Computed elastic constant C11, maximum zone-centre phonon frequency without LO shift and bulk modulus for a set of crystals of three elements

We calculate the elastic constant C11, maximum zone-centre phonon frequency without LO shift and bulk modulus of 17 crystals of three elements with PET-OMAD-S, using UPET 0.3.1, and collect the results in the table below.

```
crystal	C11 (GPa)	max. phonon at Γ, no LO shift (cm⁻¹)	bulk modulus (GPa)
CdSnSb2 (R3m)	66	186.10	41.2
Ta2AgRu (I4/mmm)	224	206.72	216.1
MgScAg2 (Heusler)	96	240.32	76.0
BaLi2Ga2 (I4/mmm)	61	292.72	26.6
MgZnSe2 (P6_3mc)	79	325.61	52.9
SiGe2Sn (P-4m2)	104	357.13	59.8
Sc3GaGe (Pm-3m)	181	394.44	64.5
Al6AsP5 (P3m1)	144	465.20	80.2
Ga2AsN (P-4m2)	213	470.95	103.9
WMo5N6 (P-3m1)	526	631.31	349.0
V3MoN4 (P-6m2)	596	674.88	324.5
CuRhO2 (R-3m)	208	694.55	178.3
Ta2VN3 (P-6)	485	701.98	292.0
Pt2BrN (P-4m2)	168	716.87	121.7
Si4GeC5 (R3m)	454	892.10	206.1
CrW2O9 (P-3m1)	352	1009.44	223.7
AlB3N4 (P-43m)	535	1035.20	303.6
```

V3MoN4 has the highest elastic constant C11 in the table, 596 GPa, and BaLi2Ga2 has the lowest, 61 GPa. You can see a tendency for the elastic constant C11 to be higher where the bulk modulus is higher.

The tendency breaks for Al6AsP5 and Sc3GaGe. With 80.2 GPa against 64.5 GPa, the bulk modulus of Al6AsP5 is higher, yet its elastic constant C11 (144 GPa) is lower than that of Sc3GaGe (181 GPa). Averaged over the 6 crystals that contain nitrogen, the elastic constant C11 comes to 420 GPa. The other crystals give a mean of 179 GPa.